## Reading a table of films that contain manganese: density of states near the Fermi level and maximum atomic spin moment

The density of states near the Fermi level and maximum atomic spin moment of 15 films that contain manganese appear in the table that follows. They come from calculations with r2SCAN, carried out in the unnamed code. The crystal structures had been relaxed beforehand with PBEsol.

<table>
<tr><th>crystal</th><th>crystal structure</th><th>film</th><th>DOS within 0.2 eV of the Fermi level (states/eV per atom)</th><th>max. spin moment of an atom (μB)</th></tr>
<tr><td>Mn3Co3H2F10(100)</td><td>–</td><td>10 Å, H at the surface</td><td>0.25</td><td>4.24</td></tr>
<tr><td>MnFeNiPt(110)</td><td>P4mm</td><td>5.7 Å</td><td>0.61</td><td>4.11</td></tr>
<tr><td>CaMnBi2(100)</td><td>P4/nmm</td><td>9.0 Å</td><td>0.59</td><td>3.70</td></tr>
<tr><td>ScMnNi2P2(010)</td><td>Pmc2_1</td><td>20.6 Å</td><td>0.43</td><td>3.55</td></tr>
<tr><td>MnSe2(001)</td><td>Pa-3</td><td>8.7 Å</td><td>0.49</td><td>3.53</td></tr>
<tr><td>MnFeCo(010)</td><td>–</td><td>8 Å, Mn at the surface</td><td>0.71</td><td>3.49</td></tr>
<tr><td>MnAl2Co(110)</td><td>P4/mmm</td><td>5.9 Å</td><td>0.54</td><td>3.48</td></tr>
<tr><td>Mn3Sn(0001)</td><td>P6_3/mmc</td><td>4.2 Å</td><td>0.84</td><td>3.38</td></tr>
<tr><td>MnNiSb2(11-20)</td><td>–</td><td>8 Å, Ni at the surface</td><td>0.64</td><td>3.36</td></tr>
<tr><td>YMnAl(100)</td><td>P4/nmm</td><td>10.5 Å</td><td>0.74</td><td>3.21</td></tr>
<tr><td>NaMnP(100)</td><td>P4/nmm</td><td>11.1 Å</td><td>0.46</td><td>3.08</td></tr>
<tr><td>MnW(010)</td><td>Cmm2</td><td>8.5 Å</td><td>0.84</td><td>3.06</td></tr>
<tr><td>MnSi(001)</td><td>P2_13</td><td>11.2 Å</td><td>0.57</td><td>3.04</td></tr>
<tr><td>BaMn2P2(101)</td><td>I4/mmm</td><td>3.6 Å</td><td>0.57</td><td>3.02</td></tr>
<tr><td>MnBe3(111)</td><td>Cu3Au type</td><td>9.3 Å</td><td>0.42</td><td>2.09</td></tr>
</table>

Setting the density of states near the Fermi level against the maximum atomic spin moment, we find no consistent pattern in these crystals. The largest maximum atomic spin moment in the table belongs to Mn3Co3H2F10(100), at 4.24 μB, and the smallest to MnBe3(111), at 2.09 μB.